**Crystals that contain silicon: density, elastic constant C44 and Debye temperature**

We ran MACE-MPA-0 calculations in MACE 0.3.16 on 16 crystals that contain silicon, and what you see in the table are the resulting density, elastic constant C44 and Debye temperature.

```
crystal	density (g/cm³)	C44 (GPa)	elastic Debye temperature (K)
CaMgSi2O6 (R-3)	3.118	34.69	710.4
YNbSi2O8 (I-4m2)	4.390	68.79	606.6
HfSi4C5 (I-4)	5.021	114.57	595.3
LuNbSi2O8 (I-4m2)	5.600	82.69	591.9
TiMoSiC (P6_3mc)	5.977	108.23	566.1
Mg4SiGeO8 (I-4)	3.180	64.28	524.6
Si9Ge (I-4)	2.610	64.44	516.7
Si11Sn (P3m1)	2.734	35.61	471.6
Ta2NbSiC2 (I4mm)	10.033	58.26	404.6
Si8Ge3Sn (P3m1)	3.483	35.38	404.0
ZnBeSi2As4 (I-42m)	4.297	49.96	354.9
SiGe9 (R3m)	4.915	38.16	344.7
NbNiSi (P4_2/mmc)	6.482	33.18	322.9
Hf2NbSiC4 (P3m1)	7.603	35.70	311.6
Si5Sn3 (R3m)	4.013	23.01	286.3
GdScSi4 (I-4m2)	4.833	11.14	273.8
```

The density spans from 2.610 g/cm³ for Si9Ge up to 10.033 g/cm³ for Ta2NbSiC2. Knowing the Debye temperature of a crystal in this table doesn't really tell you much about its density. Take the 4 crystals that contain carbon. Their mean density is 7.159 g/cm³. For the remaining crystals it's 4.138 g/cm³.